Computed density of states near the Fermi level and change in volume per atom of point defects in crystals that contain cobalt

The table lists the density of states near the Fermi level and change in volume per atom of 7 point defects in crystals that contain cobalt, calculated with MS2 in VASP.

```
crystal    crystal structure                      defect  DOS within 0.4 eV of the Fermi level (states/eV per atom)  change in volume (%)
CoNi3Si8                Pmmm  Cu-doped, cell of 24 atoms                                                        0.2                  1.62
CoNi2Si6               P-3m1                      25% Fe                                                        0.3                 -0.18
Fe3Co4Ni5               Pmm2                      25% Au                                                        0.6                  5.38
FeCoNiPd                Pmmm                      25% Ag                                                        0.6                  3.96
TaNbCo6               P4/mmm   W-doped, cell of 32 atoms                                                        0.6                 -0.39
Fe2CoNi               P4/mmm                      25% Li                                                        0.7                  0.52
TiCo2            cubic Laves                      25% Sc                                                        1.3                  2.46
```

We found no systematic connection between the change in volume per atom and the density of states near the Fermi level here.